Crystals that contain zinc: minimum direct gap, mean nearest-neighbour distance and effective electron mass

Each of the 15 crystals that contain zinc in the table was calculated with PBEsol in VASP, and the columns give the minimum direct gap, mean nearest-neighbour distance and effective electron mass that came out.

| crystal | minimum direct gap (eV) | mean nearest-neighbour distance (Å) | electron mass (mₑ) |
|---|---|---|---|
| Zn3CdTe4 (Amm2) | 0.90 | 2.65 | 0.077 |
| Zn4Te3Se (R3m) | 0.63 | 2.56 | 0.091 |
| TiZnCu2Se4 (I-42m) | 0.57 | 2.40 | 1.101 |
| Mg2ZnCdS4 (Cm) | 2.08 | 2.39 | 0.194 |
| Zn6Cd2TeSeS6 (Pm) | 0.55 | 2.37 | 0.131 |
| Zn5HgS6 (Pm) | 1.28 | 2.33 | 0.143 |
| Zn5SeS4 (Cm) | 1.81 | 2.33 | 0.151 |
| MgZn5S6 (R3) | 2.28 | 2.33 | 0.185 |
| Ba2ZnO3 (C2/c) | 2.90 | 2.20 | 0.357 |
| ZnO (rock salt) | 2.22 | 2.14 | 0.181 |
| CaTi2ZnO6 (P4/mmm) | 1.10 | 2.06 | 0.387 |
| ZnAl4CdO8 (F-43m) | 3.20 | 1.94 | 0.322 |
| ZrZn2SiO6 (R3) | 3.47 | 1.86 | 0.390 |
| KZn2BO3F2 (R32) | 3.83 | 1.77 | 0.550 |
| ZnAgPO4 (I-4) | 2.26 | 1.72 | 0.433 |

Zn3CdTe4 has the largest mean nearest-neighbour distance in the table, at 2.65 Å, and ZnAgPO4 has the smallest mean nearest-neighbour distance, at 1.72 Å. Crystals with a larger mean nearest-neighbour distance tend to have a smaller minimum direct gap, though this is not a strict rule. The tendency does not hold for MgZn5S6 and CaTi2ZnO6. The mean nearest-neighbour distance of MgZn5S6 is larger, 2.33 Å compared with 2.06 Å, but its minimum direct gap, 2.28 eV, is larger than that of CaTi2ZnO6, 1.10 eV. We see the same kind of deviation for Zn3CdTe4 relative to Zn6Cd2TeSeS6. Its mean nearest-neighbour distance is larger (2.65 Å, compared with 2.37 Å for Zn6Cd2TeSeS6), and still its minimum direct gap is larger, at 0.90 eV as opposed to 0.55 eV. A similar mean nearest-neighbour distance does not mean a similar minimum direct gap. TiZnCu2Se4 and Mg2ZnCdS4 have 2.40 Å and 2.39 Å for the mean nearest-neighbour distance, but 0.57 eV and 2.08 eV for the minimum direct gap.